Surface energy, mean nearest-neighbour distance, minimum direct gap and ionisation energy were calculated for 8 films with (11-20) faces with r2SCAN+rVV10 in the unnamed code and are collected below.

```
crystal             crystal structure    film  surface energy (J/m²)  mean nearest-neighbour distance (Å)  minimum direct gap (eV)  ionisation energy (eV)
NaCoO2(11-20)                    R-3m   8.7 Å                  2.270                                1.970                    0.535                     3.7
BaMg2As2(11-20)                 P-3m1   6.7 Å                  0.886                                2.756                    1.279                     4.0
Al4SbAsP2(11-20)                  R3m   8.0 Å                  0.868                                2.387                    1.508                     5.4
MgZn2Te3(11-20)                  P3m1   4.4 Å                  0.366                                2.591                    2.996                     5.8
Cs2TiBr3Cl3(11-20)                R3m  14.8 Å                  0.199                                2.675                    1.949                     6.8
NaBiO3(11-20)                     R-3   5.6 Å                  0.943                                2.079                    1.454                     6.9
LiTaO3(11-20)                     R3c   7.8 Å                  1.736                                1.896                    3.596                     7.3
LiNbO3(11-20)                     R3c   7.7 Å                  1.491                                1.873                    3.321                     7.5
```

Of all entries, NaCoO2(11-20) has the highest surface energy and Cs2TiBr3Cl3(11-20) the lowest (2.270 J/m² and 0.199 J/m²). Crystals with a higher surface energy mostly have a smaller mean nearest-neighbour distance. NaCoO2(11-20) vs LiNbO3(11-20): the surface energy of NaCoO2(11-20) is higher (2.270 J/m² vs 1.491 J/m²), its mean nearest-neighbour distance larger (1.970 Å vs 1.873 Å). Contrary to the trend. Averaged over the 4 crystals that contain oxygen, the surface energy is 1.610 J/m². Over the rest it is 0.580 J/m².